### Density of states near the Fermi level and work function of films with (010) faces from calculation

The table below lists the density of states near the Fermi level and work function of 18 films with (010) faces, calculated at the PBEsol level with CP2K 2026.2. Structural relaxation preceded these calculations and was done with PBE.

\begin{tabular}{lrrrr}
\hline
crystal & crystal structure & film & DOS within 0.2 eV of the Fermi level (states/eV per atom) & work function (eV) \\
\hline
PdSe2(010) & Pa-3 & 6.3 Å & 0.26 & 5.246 \\
Hf2TiWC4(010) & C2/m & 7.9 Å & 0.30 & 3.817 \\
PdSi(010) & Pnma & 5.2 Å & 0.38 & 4.637 \\
NiCu5(010) & C2/m & 7.2 Å & 0.43 & 4.745 \\
Ca2ZnPt(010) & Amm2 & 6.3 Å & 0.45 & 3.304 \\
ZrHf4N5(010) & Immm & 4.5 Å & 0.45 & 2.753 \\
Mn2WB4(010) & Immm & 7.7 Å & 0.47 & 5.080 \\
ZrTiN2(010) & Pmmn & 4.5 Å & 0.49 & 2.542 \\
NbWMoC3(010) & Amm2 & 7.4 Å & 0.51 & 4.250 \\
AlNiCu(010) & Imm2 & 9.8 Å & 0.53 & 4.605 \\
HfMoP2(010) & Imm2 & 8.6 Å & 0.54 & 4.655 \\
Ca2CdPd(010) & – & 8 Å, Ca at the surface & 0.57 & 2.776 \\
NbWSi2Ge2(010) & Amm2 & 9.4 Å & 0.58 & 4.292 \\
NiPtSiGe(010) & P2\_1/m & 5.4 Å & 0.58 & 4.667 \\
Nb2AsP(010) & Imm2 & 6.9 Å & 0.59 & 4.780 \\
TaWMo2(010) & Cmm2 & 9.1 Å & 0.78 & 4.729 \\
CoWP(010) & Pnma & 5.6 Å & 0.91 & 4.931 \\
ZrHfNiP(010) & P2\_1/m & 5.4 Å & 1.15 & 3.737 \\
\hline
\end{tabular}

Within this table, the density of states near the Fermi level and the work function show no clear relation to each other. The highest density of states near the Fermi level in the table is found for ZrHfNiP(010), at 1.15 states/eV per atom, and the lowest for PdSe2(010), at 0.26 states/eV per atom.